All values in the table come from r2SCAN+rVV10 calculations in the unnamed code, and they cover the maximum atomic spin moment, substitution energy, change in volume per atom and maximum gap near the Fermi level of 9 point defects in crystals that contain silicon.

\begin{tabular}{lrrrrrr}
\hline
crystal & crystal structure & defect & max. spin moment of an atom (μB) & substitution energy (eV) & change in volume (\%) & max. gap near the Fermi level (eV) \\
\hline
In2Si2O7 & C2/m & Fe-doped, cell of 44 atoms & 3.032 & 6.308 & 1.06 & 1.0 \\
BaSi2 & Pnma & Fe-doped, cell of 48 atoms & 2.974 & 2.746 & -0.13 & 0.4 \\
Cu2SiS3 & Cc & Fe-doped, cell of 36 atoms & 3.426 & 0.539 & 0.56 & 0.4 \\
ZrSiO4 & I4\_1/amd & Ga-doped, cell of 36 atoms & 0.094 & 6.373 & 1.96 & 5.1 \\
Si & Cmcm & Co-doped, cell of 60 atoms & 0.954 & 2.232 & -0.45 & 0.3 \\
CuSiO3 & Pmma & Fe-doped, cell of 40 atoms & 3.583 & -0.774 & 1.24 & 0.8 \\
SiC & P6\_3mc & Nb-doped, cell of 32 atoms & 0.437 & 3.439 & 2.71 & 2.0 \\
CdAg2SiS4 & Pmn2\_1 & Sb-doped, cell of 32 atoms & 0.242 & 2.683 & 2.45 & 0.8 \\
ZnSiN2 & Pna2\_1 & In-doped, cell of 32 atoms & 0.148 & 6.024 & 3.79 & 3.1 \\
\hline
\end{tabular}

Crystals with a larger maximum gap near the Fermi level mostly have a larger change in volume per atom as well, though not in every case. Ga-doped ZrSiO4 doesn't follow this. Its maximum gap near the Fermi level is larger than that of Nb-doped SiC (5.1 eV against 2.0 eV), yet its change in volume per atom, 1.96 %, is smaller than the 2.71 % of Nb-doped SiC. The largest maximum gap near the Fermi level belongs to Ga-doped ZrSiO4 (5.1 eV), while Co-doped Si has the smallest (0.3 eV). All defects here are neutral. Their energies refer to atoms exchanged with the pure elements.